For this comparison I took 7 crystals that contain tellurium and calculated their formation energy and minimum optical phonon frequency with rVV10, using the unnamed code.

```
crystal   structure  formation energy (eV/atom)  min. optical phonon at Γ (cm⁻¹)
HfTeSe         C2/m                       -1.01                             52.3
Zr3WTe8       P-6m2                       -0.50                             10.4
HfTiTe6          Pm                       -0.49                             31.3
WSnTeS3      P2_1/m                       -0.32                             16.8
PTeS2            P1                       -0.10                             41.2
PtMo3Te8       Pmm2                       -0.10                             20.9
GeSnTe4       P-3m1                       -0.04                             40.2
```

The minimum optical phonon frequency tells me little about the formation energy here. The two do not seem to be related in any clear way.